### Data memo: ionisation energy, minimum direct gap and mean nearest-neighbour distance of sheets that contain tellurium

Below are calculated values of ionisation energy, minimum direct gap and mean nearest-neighbour distance for 10 sheets that contain tellurium. All calculations used LDA in GPAW.

```
crystal,form,ionisation energy (eV),minimum direct gap (eV),mean nearest-neighbour distance (Å)
PbSb2Te4,single layer,5.2,0.99,3.031
AlTe,single layer,5.0,1.91,2.588
MoTe2,"turned 180°, Te over a hollow",5.2,1.21,2.682
In4Te2SeS,single layer,5.8,1.45,2.617
Sc2SnTe4,single layer,5.1,0.82,2.894
Bi2Te2Se,"parallel, Te over Bi",5.3,0.59,3.014
Sn2TeSe,single layer,4.1,0.48,2.770
WTeSe,4 layers,4.3,1.44,2.574
BiSb3Te6,single layer,5.2,0.88,2.980
Al4Te2SeS,single layer,5.8,1.60,2.439
```

As a rule, the mean nearest-neighbour distance is smaller for the crystals whose minimum direct gap is larger. Compare PbSb2Te4 and Sn2TeSe. The minimum direct gap is 0.99 eV for PbSb2Te4 and 0.48 eV for Sn2TeSe, and the mean nearest-neighbour distance is 3.031 Å for PbSb2Te4 and 2.770 Å for Sn2TeSe. The crystal with the larger minimum direct gap thus has the larger mean nearest-neighbour distance, against the tendency. Of all entries, AlTe has the largest minimum direct gap (1.91 eV). The smallest belongs to Sn2TeSe (0.48 eV).